This table summarizes formation energy, density of states near the Fermi level and mean nearest-neighbour distance of 14 crystals of space group Fm-3m, as computed at the LDA level with VASP 6.6.1. Unlike the other columns, the mean atomic mass comes from the formula alone.

| crystal | mean atomic mass (u) | formation energy (eV/atom) | DOS within 0.2 eV of the Fermi level (states/eV per atom) | mean nearest-neighbour distance (Å) |
|---|---|---|---|---|
| Ba2SbPTe6 | 119.3 | -0.5277 | 0.680 | 2.905 |
| W3Mo | 161.9 | -0.0095 | 0.515 | 2.715 |
| Ba2BiSbS6 | 79.8 | -0.9756 | 0.330 | 2.708 |
| Cu3Sn | 77.3 | 0.0516 | 0.202 | 2.597 |
| K2TaCl6 | 52.4 | -1.7997 | 0.683 | 2.593 |
| Ba2SbPS6 | 62.0 | -1.0064 | 0.455 | 2.533 |
| Ba2ZrTaO6 | 64.3 | -3.5434 | 0.184 | 2.193 |
| Ba2TiTaO6 | 59.9 | -3.5082 | 0.203 | 2.161 |
| La2RuBiO6 | 68.4 | -2.1866 | 0.461 | 2.159 |
| Sr2LaTiO6 | 45.8 | -3.1317 | 0.697 | 2.158 |
| TiSn2BiO6 | 59.0 | -1.7727 | 0.199 | 2.136 |
| La2ScRuO6 | 52.0 | -3.1366 | 0.435 | 2.116 |
| Sr2HfFeO6 | 50.6 | -3.0983 | 0.334 | 2.044 |
| Zn2Ni6C | 55.0 | -0.2359 | 0.184 | 1.990 |

In general, mean atomic mass and mean nearest-neighbour distance rise together in this set. For La2RuBiO6 and K2TaCl6, the trend is reversed: 68.4 u against 52.4 u in mean atomic mass, but 2.159 Å against 2.593 Å in mean nearest-neighbour distance, so the mean nearest-neighbour distance of La2RuBiO6 is smaller. Zn2Ni6C and Sr2LaTiO6 also deviate from this trend. Although Zn2Ni6C has the higher mean atomic mass (55.0 u against 45.8 u for Sr2LaTiO6), its mean nearest-neighbour distance is smaller, at 1.990 Å compared with 2.158 Å.